We ran HSE06@PBE calculations in GPAW for 13 films that contain gallium. The table shows the resulting electron affinity, ionisation energy and minimum direct gap. The structures were relaxed beforehand with PBEsol.

| crystal | crystal structure | film | electron affinity (eV) | ionisation energy (eV) | minimum direct gap (eV) |
|---|---|---|---|---|---|
| AlGaO3(11-20) | R-3 | 7.3 Å | 4.31 | 8.39 | 4.1 |
| AlGa4N5(100) | I-4 | 10.6 Å | 5.73 | 6.33 | 0.6 |
| Al2Ga3AsP4(010) | Cm | 3.9 Å | 3.45 | 6.11 | 2.8 |
| AlGaInP3(110) | C222_1 | 10.6 Å | 4.12 | 5.51 | 1.7 |
| GaInO3(10-11) | R-3 | 8.6 Å | 5.04 | 7.79 | 2.7 |
| GaP(11-20) | wurtzite | 7.7 Å | 3.54 | 5.97 | 2.6 |
| Ga3SbAs2(100) | C2 | 12.4 Å | 3.80 | 5.06 | 1.3 |
| GaAuO3(010) | Cc | 18.8 Å | 4.57 | 7.30 | 2.7 |
| Al2GaInO6(10-10) | P-3m1 | 11.0 Å | 3.91 | 7.18 | 3.3 |
| AlGaSbAs(11-20) | P3m1 | 8.3 Å | 3.76 | 5.28 | 1.9 |
| Al5GaN6(10-10) | P31m | 4.7 Å | 3.12 | 6.28 | 3.2 |
| Ga4SbAsP2(010) | Cm | 8.0 Å | 3.80 | 5.36 | 2.0 |
| GaHO2(010) | Pnma | 7.4 Å | 3.73 | 8.03 | 4.3 |

GaHO2(010) has the largest minimum direct gap, at 4.3 eV. AlGa4N5(100) has the smallest minimum direct gap, at 0.6 eV. Crystals with a higher ionisation energy mostly have a larger minimum direct gap as well. Compare AlGa4N5(100) and Ga4SbAsP2(010). AlGa4N5(100) has a higher ionisation energy (6.33 eV, against 5.36 eV for Ga4SbAsP2(010)), but a smaller minimum direct gap (0.6 eV, against 2.0 eV). GaInO3(10-11) and Al5GaN6(10-10) are also an exception. GaInO3(10-11) has the higher ionisation energy (7.79 eV against 6.28 eV), but its minimum direct gap is smaller: 2.7 eV against 3.2 eV. Crystals that contain oxygen (5 of them) average 3.4 eV in minimum direct gap, the rest 2.0 eV.